Calculated effective hole mass and minimum direct gap of crystals that contain arsenic

For 10 crystals that contain arsenic, the effective hole mass and minimum direct gap were calculated with PBE+D4 in CP2K. The values are collected in the following table. Structural relaxation preceded these calculations and was performed with PBE. The mean atomic mass in the table is not a calculated result but follows directly from the chemical formula.

```json
[
  {"crystal": "AlGa5As6", "structure": "R3", "hole mass (mₑ)": 0.08, "minimum direct gap (eV)": 0.36, "mean atomic mass (u)": 68.76},
  {"crystal": "Ga2InAsP2", "structure": "Imm2", "hole mass (mₑ)": 0.10, "minimum direct gap (eV)": 0.44, "mean atomic mass (u)": 65.19},
  {"crystal": "Ga3As2P", "structure": "Imm2", "hole mass (mₑ)": 0.09, "minimum direct gap (eV)": 0.53, "mean atomic mass (u)": 65.00},
  {"crystal": "GaAlAs2", "structure": "P3m1", "hole mass (mₑ)": 0.14, "minimum direct gap (eV)": 0.72, "mean atomic mass (u)": 61.64},
  {"crystal": "Al6SbAsP4", "structure": "Cm", "hole mass (mₑ)": 0.28, "minimum direct gap (eV)": 0.80, "mean atomic mass (u)": 40.21},
  {"crystal": "B4SbAs2P", "structure": "Pmm2", "hole mass (mₑ)": 0.26, "minimum direct gap (eV)": 0.83, "mean atomic mass (u)": 43.23},
  {"crystal": "Al4SbAs2P", "structure": "Pmm2", "hole mass (mₑ)": 0.35, "minimum direct gap (eV)": 0.83, "mean atomic mass (u)": 51.31},
  {"crystal": "Al4Ga4As3P5", "structure": "Cm", "hole mass (mₑ)": 0.23, "minimum direct gap (eV)": 1.31, "mean atomic mass (u)": 47.90},
  {"crystal": "Al2GaAs2P", "structure": "Imm2", "hole mass (mₑ)": 0.22, "minimum direct gap (eV)": 1.51, "mean atomic mass (u)": 50.75},
  {"crystal": "Al3As2P", "structure": "Imm2", "hole mass (mₑ)": 0.27, "minimum direct gap (eV)": 1.64, "mean atomic mass (u)": 43.63}
]
```

Among these crystals, Al4SbAs2P has the largest effective hole mass, at 0.35 mₑ, and AlGa5As6 the smallest, at 0.08 mₑ. A crystal with a larger effective hole mass usually has a lower mean atomic mass, with some exceptions. The comparison of Al4SbAs2P with B4SbAs2P departs from the trend: the effective hole mass is 0.35 mₑ for Al4SbAs2P and 0.26 mₑ for B4SbAs2P, but the mean atomic mass is 51.31 u and 43.23 u, so Al4SbAs2P has the higher value. Averaged over the 6 crystals that contain gallium, the effective hole mass is 0.14 mₑ. For the remaining crystals the mean is 0.29 mₑ. Not all of these crystals are necessarily accessible in practice. The calculations do not address this, and some exist only on paper.